# Computed mean nearest-neighbour distance and density of states near the Fermi level for a set of films that contain nickel

For 14 films that contain nickel, the mean nearest-neighbour distance and density of states near the Fermi level were calculated with PBEsol in GPAW 26.7.0. The values are given below.

| crystal | crystal structure | film | mean nearest-neighbour distance (Å) | DOS within 0.2 eV of the Fermi level (states/eV per atom) |
|---|---|---|---|---|
| NiW2(110) | I4/mmm | 9.0 Å | 2.577 | 1.71 |
| Ni2Au3(111) | – | 12 Å, Ni at the surface | 2.664 | 1.62 |
| NiRu3(110) | Pmmm | 6.5 Å | 2.542 | 1.21 |
| Co2Ni2Cu(001) | – | 12 Å, Co at the surface | 2.405 | 1.12 |
| TiVNiGe(100) | Pmn2_1 | 6.3 Å | 2.467 | 1.12 |
| NiW(110) | P4/mmm | 9.3 Å | 2.546 | 0.94 |
| Ni3W2Si4(111) | – | 9 Å, W at the surface | 2.309 | 0.88 |
| CoNiSiGe(010) | Pmn2_1 | 10.5 Å | 2.300 | 0.77 |
| Ni3Te2Se(10-10) | – | 10 Å, Se at the surface | 2.534 | 0.62 |
| HfNiGe2(100) | Pmn2_1 | 7.8 Å | 2.469 | 0.57 |
| NiGe(100) | Pnma | 10.7 Å | 2.343 | 0.44 |
| NiPdSiGe(010) | P2_1/m | 5.2 Å | 2.303 | 0.41 |
| Al2NiCu(110) | P4/mmm | 4.1 Å | 2.467 | 0.37 |
| Be3Ni(100) | I4/mmm | 7.8 Å | 2.171 | 0.31 |

Where the density of states near the Fermi level is higher, the mean nearest-neighbour distance is mostly larger too. An exception is CoNiSiGe(010): its density of states near the Fermi level is higher than that of Al2NiCu(110) (0.77 states/eV per atom against 0.37 states/eV per atom), yet its mean nearest-neighbour distance is smaller (2.300 Å against 2.467 Å).

The tendency is also not followed by Co2Ni2Cu(001) when compared with Ni3Te2Se(10-10). Although a higher density of states near the Fermi level is recorded for Co2Ni2Cu(001) (1.12 states/eV per atom, against 0.62 states/eV per atom for Ni3Te2Se(10-10)), its mean nearest-neighbour distance of 2.405 Å is smaller than that of Ni3Te2Se(10-10), which is 2.534 Å. Averaged over the 3 crystals that contain tungsten, the density of states near the Fermi level is 1.18 states/eV per atom. Over the remaining crystals it is 0.78 states/eV per atom.